13 crystals with the rock-salt structure listed. Their Young's modulus, elastic constant C12 and elastic constant C11 were calculated with rSCAN, run in GPAW 26.7.0.

```
crystal  Young's modulus (GPa)  C12 (GPa)  C11 (GPa)
RbI                       14.2       2.52       26.8
RbBr                      18.3       3.62       34.2
TlI                       17.0       4.03       40.3
PbTe                      65.4       5.94      113.7
TlBr                      17.6       7.06       44.9
BaTe                      45.1       9.17       72.1
TlCl                      18.4       9.35       49.5
PbSe                      74.8      13.26      128.2
BaSe                      57.9      13.58       88.5
BaS                       66.2      16.82       99.8
BaO                      100.7      45.21      137.3
InN                      274.1     133.97      291.9
AlN                      561.7     182.42      474.6
```

Crystals with a higher Young's modulus mostly have a higher elastic constant C11 too. Not without exceptions. Not all pairs follow. For RbBr, Young's modulus is 18.3 GPa and elastic constant C11 is 34.2 GPa. For TlI, Young's modulus is 17.0 GPa and elastic constant C11 is 40.3 GPa. So the higher Young's modulus comes with the lower elastic constant C11 here.

Elastic constant C11 along one group of the periodic table: TlCl 49.5 GPa, TlBr 44.9 GPa, TlI 40.3 GPa. Steady fall. The elastic constant C11 of AlN is the highest here, 474.6 GPa. That of RbI is the lowest, 26.8 GPa.